## Table of bulk modulus, volume per atom, longitudinal speed of sound and Poisson's ratio for crystals of space group Fddd

This table covers 9 crystals of space group Fddd. Listed are bulk modulus, volume per atom, longitudinal speed of sound and Poisson's ratio, calculated at the MACE-MPA-0 level with MACE.

```
crystal    bulk modulus (GPa)  volume per atom (Å³)  longitudinal speed of sound (km/s)  Poisson's ratio
Al2Ru                  184.03                 13.83                                 7.2           0.2693
In2Ru                  112.08                 18.65                                 4.1           0.3511
LiAuTe                  26.30                 26.80                                 2.3           0.3759
K2Pd3Te4                18.81                 30.57                                 2.1           0.3931
Rb2Pd3Te4               18.23                 31.96                                 2.1           0.3551
HfSi2                  143.94                 16.13                                 5.7           0.2493
NbGe2                  180.56                 16.40                                 6.4           0.2447
Ga2Ru                  162.40                 14.42                                 5.4           0.2888
SrMn2O4                 84.05                 13.40                                 5.3           0.3129
```

Values of volume per atom range from 13.40 Å³ for SrMn2O4 to 31.96 Å³ for Rb2Pd3Te4. Crystals with a larger volume per atom mostly have a lower longitudinal speed of sound. Compare NbGe2 and SrMn2O4: NbGe2 has the larger volume per atom (16.40 Å³, 13.40 Å³), yet its longitudinal speed of sound of 6.4 km/s is higher than that of SrMn2O4, 5.3 km/s. Going down the group gives a rising volume per atom at every step: Al2Ru 13.83 Å³, Ga2Ru 14.42 Å³, In2Ru 18.65 Å³.